### Table of minimum direct gap and ionisation energy for films with (110) faces

The minimum direct gap and ionisation energy of 7 films with (110) faces were obtained from PBE calculations run in PySCF, and the results are tabulated here. All crystals were taken in structures that had already been relaxed with r2SCAN.

<table>
<tr><th>crystal</th><th>crystal structure</th><th>film</th><th>minimum direct gap (eV)</th><th>ionisation energy (eV)</th></tr>
<tr><td>Cs2IBr(110)</td><td>P4/mmm</td><td>6.2 Å</td><td>3.67</td><td>5.11</td></tr>
<tr><td>ZnSe(110)</td><td>zinc blende</td><td>11.9 Å</td><td>1.79</td><td>5.56</td></tr>
<tr><td>AlSb(110)</td><td>–</td><td>9 Å, Sb at the surface</td><td>1.35</td><td>4.90</td></tr>
<tr><td>SrTe(110)</td><td>rock salt</td><td>11.9 Å</td><td>1.18</td><td>3.50</td></tr>
<tr><td>Al2SbAs(110)</td><td>–</td><td>9 Å, As at the surface</td><td>1.02</td><td>5.06</td></tr>
<tr><td>SnTe(110)</td><td>rock salt</td><td>4.5 Å</td><td>0.94</td><td>4.68</td></tr>
<tr><td>Al2SbP(110)</td><td>–</td><td>9 Å, P at the surface</td><td>0.78</td><td>5.25</td></tr>
</table>

The minimum direct gap and the ionisation energy appeared unrelated across the table. The ionisation energy ranged from 3.50 eV for SrTe(110) to 5.56 eV for ZnSe(110).